### Calculated estimated Vickers hardness, mean nearest-neighbour distance and transverse speed of sound of crystals that contain gallium

The table lists the estimated Vickers hardness, mean nearest-neighbour distance and transverse speed of sound of 9 crystals that contain gallium, which we calculate with GFN1-xTB in tblite 0.8.0.

| crystal | estimated Vickers hardness (GPa) | mean nearest-neighbour distance (Å) | transverse speed of sound (km/s) |
|---|---|---|---|
| Ga3In2As5 (Imm2) | 3.6 | 2.4723 | 2.094 |
| Al2Ga4As5P (C222) | 4.6 | 2.4390 | 2.617 |
| Al3Ga4As6P (I-4m2) | 4.6 | 2.4452 | 2.649 |
| Al3Ga2As4P (Imm2) | 4.6 | 2.4211 | 2.737 |
| Ga5InSbAs5 (P3m1) | 3.7 | 2.5020 | 2.160 |
| Al3Ga3As5N (Pmm2) | 4.3 | 2.3518 | 2.501 |
| Al2GaAs2P (P1) | 4.7 | 2.4027 | 2.849 |
| Al3GaAs3P (R3m) | 4.7 | 2.4109 | 2.852 |
| Al5GaAs5P (Cm) | 4.5 | 2.4061 | 2.789 |

- The table shows a tendency for the estimated Vickers hardness to increase with the transverse speed of sound.
- A case that does not fit is the comparison of Al5GaAs5P (transverse speed of sound 2.789 km/s, estimated Vickers hardness 4.5 GPa) with Al2Ga4As5P (transverse speed of sound 2.617 km/s, estimated Vickers hardness 4.6 GPa), where the higher transverse speed of sound is accompanied by a lower estimated Vickers hardness.
- The mean estimated Vickers hardness is 4.6 GPa among the 6 crystals that contain phosphorus and 3.9 GPa among the others.

These calculations do not show whether all of these crystals can be made, and some of them exist only on paper.